For each of 8 crystals that contain lead, the table gives the band gap and effective electron mass as calculated with PBEsol in the unnamed code.

| crystal | structure | band gap (eV) | electron mass (mₑ) |
|---|---|---|---|
| Pb4Te2SeS | P2/m | 0.4 | 0.119 |
| ZrPbSeO2 | P4/mmm | 0.9 | 0.128 |
| Si5PbN8 | R-3m | 1.0 | 0.292 |
| Ge4PbC5 | R3m | 0.7 | 0.348 |
| Pb3O4 | P4_2/mbc | 1.2 | 0.362 |
| Sr2TiPbO6 | I4/m | 1.8 | 0.394 |
| CsPbF3 | cubic perovskite | 2.6 | 0.414 |
| Mg7PbTe2Se6 | Amm2 | 1.8 | 0.546 |

At the top of the effective electron mass range is Mg7PbTe2Se6 with 0.546 mₑ, and at the bottom is Pb4Te2SeS with 0.119 mₑ. Crystals with a larger effective electron mass mostly have a larger band gap as well. Against this trend, Ge4PbC5 has a band gap of 0.7 eV, which is smaller than the 0.9 eV of ZrPbSeO2, although its effective electron mass of 0.348 mₑ is larger than the 0.128 mₑ of ZrPbSeO2.